### Calculated work function and surface energy for films with (0001) faces

This entry lists 14 films with (0001) faces together with their work function and surface energy, which I obtained from PBEsol calculations in GPAW.

| crystal | crystal structure | film | work function (eV) | surface energy (J/m²) |
|---|---|---|---|---|
| Lu(0001) | hcp | 13.4 Å | 3.418 | 1.306 |
| Pt2Si3(0001) | P6_3/mmc | 6.0 Å | 4.274 | 1.371 |
| Rh3W(0001) | P6_3/mmc | 10.8 Å | 5.319 | 2.751 |
| Zr(0001) | P6/mmm | 5.2 Å | 3.844 | 2.262 |
| Na(0001) | hcp | 15.5 Å | 2.934 | 0.234 |
| Te(0001) | P3_121 | 15.9 Å | 4.464 | 0.480 |
| Mo2As2O(0001) | R-3m | 18.9 Å | 4.800 | 0.724 |
| Au(0001) | P6_3/mmc | 7.2 Å | 5.396 | 0.974 |
| Sc(0001) | hcp | 7.6 Å | 3.553 | 1.385 |
| Li3Ga2(0001) | R-3m | 4.6 Å | 2.774 | 0.751 |
| TiW2(0001) | CdI2 type | 11.0 Å | 4.134 | 4.038 |
| Co3Si(0001) | P6_3/mmc | 3.9 Å | 5.023 | 2.523 |
| W2Mo5(0001) | R-3m | 12.7 Å | 4.063 | 3.437 |
| MoSn2(0001) | P6_222 | 4.9 Å | 4.323 | 1.302 |

In this set the surface energy is lowest for Na(0001) (0.234 J/m²) and highest for TiW2(0001) (4.038 J/m²). I see no clear relation between the work function and the surface energy in this table.